Crystals of space group Pm and their maximum zone-centre phonon frequency without LO shift, shear modulus, volume per atom and bulk modulus

The table lists 10 crystals of space group Pm. For each, it gives the maximum zone-centre phonon frequency without LO shift, shear modulus, volume per atom and bulk modulus. All values were calculated with SevenNet-l3i5+D3(BJ) in SevenNet.

```
crystal      max. phonon at Γ, no LO shift (cm⁻¹)  shear modulus (GPa)  volume per atom (Å³)  bulk modulus (GPa)
SiGePb2O8                                  807.16                 75.1                 11.27                 139
BaSrTe2O6                                  711.22                 21.7                 17.51                  47
LuNbS6                                     515.07                 17.4                 19.69                  39
W3MoTe2Se6                                 315.19                 18.2                 21.20                  51
Hf2PS2Cl                                   342.70                 20.0                 22.04                  37
Ga4Se3S                                    298.54                 15.1                 23.82                  34
Ga8Te3Se3S2                                282.07                 10.9                 26.08                  25
GaInSe2                                    261.36                 12.7                 27.01                  29
BiSb3Te4Se2                                173.53                 16.0                 29.87                  43
Bi2Sb2Te5Se                                166.69                 15.7                 31.71                  36
```

Compare the volume per atom with the maximum zone-centre phonon frequency without LO shift. Crystals with a larger volume per atom mostly have a lower maximum zone-centre phonon frequency without LO shift. This is a tendency, not a rule. Hf2PS2Cl and W3MoTe2Se6 break this trend. Hf2PS2Cl has the larger volume per atom of the two, 22.04 Å³ against 21.20 Å³. Yet its maximum zone-centre phonon frequency without LO shift is higher: 342.70 cm⁻¹ against 315.19 cm⁻¹. Among these crystals, Bi2Sb2Te5Se has the largest volume per atom. SiGePb2O8 has the smallest one.